### Crystals of three elements: formation energy, minimum direct gap, effective electron mass and effective hole mass

Here are formation energy, minimum direct gap, effective electron mass and effective hole mass for 11 crystals of three elements. All values come from rMS-RPBEl calculations run in VASP 6.6.1.

| crystal | structure | formation energy (eV/atom) | minimum direct gap (eV) | electron mass (mₑ) | hole mass (mₑ) |
|---|---|---|---|---|---|
| Ca2SiO4 | I4/mmm | -2.75 | 5.61 | 0.6 | 1.18 |
| Sr2SiO4 | I4/mmm | -2.65 | 4.99 | 0.4 | 1.22 |
| HfGeO4 | Cmmm | -2.36 | 1.85 | 0.3 | 1.72 |
| MgZnS2 | P3m1 | -1.05 | 2.81 | 0.2 | 0.56 |
| MgCdS2 | P3m1 | -0.99 | 2.36 | 0.2 | 0.58 |
| MgHgS2 | P3m1 | -0.73 | 0.99 | 0.1 | 0.35 |
| Be5CdTe6 | P31m | -0.40 | 2.53 | 0.7 | 0.35 |
| GaBN2 | P3m1 | -0.31 | 3.39 | 0.3 | 0.67 |
| Ga2BP3 | Imm2 | -0.29 | 1.47 | 0.3 | 0.26 |
| In2BP3 | Imm2 | -0.06 | 0.88 | 0.4 | 0.19 |
| InBN2 | P3m1 | 0.34 | 0.80 | 0.2 | 0.34 |

- The formation energy of InBN2 is highest in the table at 0.34 eV/atom, while that of Ca2SiO4 is lowest at -2.75 eV/atom.
- Roughly speaking, effective hole mass runs against formation energy: a higher formation energy mostly goes with a smaller effective hole mass.
- Compare HfGeO4 with Ca2SiO4: formation energy is -2.36 eV/atom and -2.75 eV/atom, effective hole mass is 1.72 mₑ and 1.18 mₑ. So HfGeO4 has the higher formation energy but the larger effective hole mass.
- Where only one element changes down a group, the formation energy goes up every time: MgZnS2 -1.05 eV/atom, MgCdS2 -0.99 eV/atom, MgHgS2 -0.73 eV/atom.
- On average, the formation energy is -2.59 eV/atom for the 3 crystals that contain oxygen and -0.44 eV/atom for the others.